Calculated ionisation energy, maximum atomic spin moment and electron affinity of films with (110) faces

For 8 films with (110) faces I computed the ionisation energy, maximum atomic spin moment and electron affinity with r2SCAN in the unnamed code. The table gives the results. The crystal structures had been relaxed with PBE before these calculations.

```
crystal            crystal structure                    film  ionisation energy (eV)  max. spin moment of an atom (μB)  electron affinity (eV)
Cu2P2O7(110)                    C2/m                  10.4 Å                   6.940                               0.7                   6.253
HfVO4(110)                         –   7 Å, O at the surface                   5.203                               1.3                   5.100
TiTaO4(110)                   I4_1md                   4.8 Å                   4.191                               0.6                   4.052
Cs3CoF6(110)                   Fm-3m                   6.8 Å                   5.168                               3.1                   3.896
Na2FeCoF6(110)                  C2/m                   8.9 Å                   4.035                               3.5                   3.770
Na5La3Sm2O10(110)                  –  8 Å, Sm at the surface                   3.486                               4.9                   2.480
Na5La3Dy2O10(110)                  –  8 Å, Dy at the surface                   3.105                               4.8                   1.745
K2MgMnF6(110)                   C2/m                  12.4 Å                   3.962                               4.2                   0.878
```

As a tendency, the crystals whose maximum atomic spin moment is larger have a smaller electron affinity. An exception to this tendency: Na5La3Sm2O10(110) has a maximum atomic spin moment of 4.9 μB, above the 4.2 μB of K2MgMnF6(110), but its electron affinity (2.480 eV) is larger than that of K2MgMnF6(110) (0.878 eV). Of all entries, Na5La3Sm2O10(110) shows the largest maximum atomic spin moment, at 4.9 μB, while the smallest maximum atomic spin moment belongs to TiTaO4(110), at 0.6 μB. Averaged over the 3 crystals that contain sodium, the maximum atomic spin moment is 4.4 μB, against 2.0 μB for the rest.